# Calculated values of longitudinal speed of sound, bulk modulus, shear modulus and formation energy for crystals of space group Fm-3m

The table below gives the longitudinal speed of sound, bulk modulus, shear modulus and formation energy for 10 crystals of space group Fm-3m. All values were obtained from PET-OMAD-S calculations carried out in UPET 0.3.1.

| crystal | longitudinal speed of sound (km/s) | bulk modulus (GPa) | shear modulus (GPa) | formation energy (eV/atom) |
|---|---|---|---|---|
| ZrHf6InN8 | 5.98 | 256.6 | 141.21 | -1.6045 |
| TiTaRh6 | 5.94 | 255.1 | 142.04 | -0.6417 |
| LiPt7 | 4.18 | 229.0 | 85.16 | -0.2484 |
| V3Mo | 5.35 | 186.3 | 25.07 | -0.0794 |
| Nb3Mo | 4.89 | 171.7 | 36.65 | -0.0512 |
| Ta3V | 3.69 | 171.3 | 23.07 | 0.0441 |
| TaV3 | 4.28 | 165.1 | 10.59 | 0.0401 |
| Mg6SiTe2C | 5.21 | 58.1 | 27.44 | -0.2583 |
| SrYPb6 | 2.59 | 45.6 | 17.10 | -0.3712 |
| SrLi3 | 3.01 | 12.5 | 1.14 | 0.0681 |

With a longitudinal speed of sound of 5.98 km/s, ZrHf6InN8 stands at the upper end of the range, while SrYPb6, at 2.59 km/s, marks the lower end. The longitudinal speed of sound and the bulk modulus are positively correlated: where the longitudinal speed of sound is higher, the bulk modulus is usually higher too. Comparing Mg6SiTe2C and LiPt7 shows a deviation from this behaviour, since Mg6SiTe2C combines a higher longitudinal speed of sound (5.21 km/s against 4.18 km/s) with a bulk modulus that is lower (58.1 GPa against 229.0 GPa).